Work function, density of states near the Fermi level and surface energy across films with (111) faces

What we had here were 11 films with (111) faces, and for each of them we calculated the work function, density of states near the Fermi level and surface energy with PBE, using CP2K 2026.2.

| crystal | crystal structure | film | work function (eV) | DOS within 0.2 eV of the Fermi level (states/eV per atom) | surface energy (J/m²) |
|---|---|---|---|---|---|
| La3Ga(111) | Cu3Au type | 11.4 Å | 2.98 | 1.13 | 0.7 |
| LaPd3(111) | Cu3Au type | 7.3 Å | 3.58 | 0.45 | 1.1 |
| TiH2(111) | fluorite | 12.8 Å | 4.13 | 0.71 | 1.3 |
| InAg3(111) | Cu3Au type | 12.2 Å | 4.32 | 0.36 | 0.6 |
| Fe3Pt(111) | Cu3Au type | 4.3 Å | 4.44 | 1.11 | 2.0 |
| MnNi3(111) | Cu3Au type | 8.2 Å | 4.49 | 0.91 | 2.0 |
| FeSi2(111) | fluorite | 12.4 Å | 5.01 | 0.82 | 1.4 |
| Ru(111) | fcc | 13.2 Å | 5.09 | 1.32 | 2.4 |
| CoSi2(111) | fluorite | 9.3 Å | 5.20 | 0.72 | 1.5 |
| PdSe2(111) | Pa-3 | 7.3 Å | 5.47 | 0.67 | 0.6 |
| Pt(111) | fcc | 16.0 Å | 5.70 | 1.97 | 1.7 |

Of all the crystals, Pt(111) had the highest density of states near the Fermi level, 1.97 states/eV per atom, and InAg3(111) had the lowest density of states near the Fermi level, 0.36 states/eV per atom. We saw surface energy follow density of states near the Fermi level in the main, so that a higher density of states near the Fermi level usually went with a higher surface energy. Take La3Ga(111) and CoSi2(111). La3Ga(111) had a higher density of states near the Fermi level (1.13 states/eV per atom vs. 0.72 states/eV per atom) but a lower surface energy (0.7 J/m² vs. 1.5 J/m²), which went against the trend. With almost equal densities of states near the Fermi level (1.13 states/eV per atom for La3Ga(111), 1.11 states/eV per atom for Fe3Pt(111)), the two still differed clearly in surface energy, 0.7 J/m² against 2.0 J/m².